Table of density of states near the Fermi level and work function for films that contain silicon

RPBE calculations in SIESTA 5.4.2 gave the density of states near the Fermi level and work function listed here for 11 films that contain silicon. The structures were relaxed beforehand with PBE, a different method.

```json
[
  {"crystal": "WMoSi4(100)", "crystal structure": "C2/m", "film": "12.2 Å", "DOS within 0.2 eV of the Fermi level (states/eV per atom)": 0.46, "work function (eV)": 4.303},
  {"crystal": "Pt2SiGe(010)", "crystal structure": "P2_1/m", "film": "5.5 Å", "DOS within 0.2 eV of the Fermi level (states/eV per atom)": 0.49, "work function (eV)": 4.487},
  {"crystal": "SiSn(100)", "crystal structure": "I-4m2", "film": "13.4 Å", "DOS within 0.2 eV of the Fermi level (states/eV per atom)": 0.52, "work function (eV)": 3.949},
  {"crystal": "NiPtSi(11-20)", "crystal structure": "P3m1", "film": "7.8 Å", "DOS within 0.2 eV of the Fermi level (states/eV per atom)": 0.57, "work function (eV)": 4.661},
  {"crystal": "MnSi(001)", "crystal structure": "P2_13", "film": "4.5 Å", "DOS within 0.2 eV of the Fermi level (states/eV per atom)": 0.61, "work function (eV)": 4.118},
  {"crystal": "NiSi(001)", "crystal structure": "Pnma", "film": "5.6 Å", "DOS within 0.2 eV of the Fermi level (states/eV per atom)": 0.64, "work function (eV)": 4.093},
  {"crystal": "Ni2SiGe(010)", "crystal structure": "P2_1/m", "film": "3.4 Å", "DOS within 0.2 eV of the Fermi level (states/eV per atom)": 0.65, "work function (eV)": 4.362},
  {"crystal": "VPtSi(110)", "crystal structure": "half-Heusler", "film": "8.2 Å", "DOS within 0.2 eV of the Fermi level (states/eV per atom)": 0.70, "work function (eV)": 4.152},
  {"crystal": "ZrTiSi2(010)", "crystal structure": "Pmc2_1", "film": "10.4 Å", "DOS within 0.2 eV of the Fermi level (states/eV per atom)": 0.73, "work function (eV)": 3.335},
  {"crystal": "V2CoRuSi2(100)", "crystal structure": "Pmn2_1", "film": "7.4 Å", "DOS within 0.2 eV of the Fermi level (states/eV per atom)": 0.82, "work function (eV)": 4.309},
  {"crystal": "HfCoNiSi2(100)", "crystal structure": "I-4m2", "film": "5.6 Å", "DOS within 0.2 eV of the Fermi level (states/eV per atom)": 0.98, "work function (eV)": 4.218}
]
```

HfCoNiSi2(100) tops the table in density of states near the Fermi level with 0.98 states/eV per atom, while WMoSi4(100) is at the bottom with 0.46 states/eV per atom. No clear trend connects density of states near the Fermi level with work function in this table.